Lattice parameter c, volume per atom and lattice parameter b: results for crystals of space group Pnma that contain iridium

Calculations with PET-OMat-S in UPET gave lattice parameter c, volume per atom and lattice parameter b for 8 crystals of space group Pnma that contain iridium, as tabulated below.

| crystal | c (Å) | volume per atom (Å³) | b (Å) |
|---|---|---|---|
| MnIrSi | 7.22 | 14.03 | 3.838 |
| IrSi | 6.21 | 14.53 | 3.373 |
| TaIrSi | 7.32 | 14.94 | 3.819 |
| NbIrSi | 7.35 | 15.07 | 3.836 |
| GaIr | 6.58 | 15.25 | 3.006 |
| TaVIr | 7.28 | 15.86 | 4.017 |
| NbIrGe | 7.48 | 15.91 | 3.946 |
| IrGe | 6.24 | 16.01 | 3.662 |

Lattice parameter c generally follows lattice parameter b: crystals whose lattice parameter b is larger mostly have a larger lattice parameter c. Compare MnIrSi and TaIrSi: MnIrSi has the larger lattice parameter b (3.838 Å, 3.819 Å), yet its lattice parameter c of 7.22 Å is smaller than that of TaIrSi, 7.32 Å. TaVIr and NbIrSi also break the tendency. TaVIr has the larger lattice parameter b of the two, 4.017 Å against 3.836 Å, but its lattice parameter c of 7.28 Å is smaller than the 7.35 Å of NbIrSi. Values of lattice parameter c range from 6.21 Å for IrSi to 7.48 Å for NbIrGe.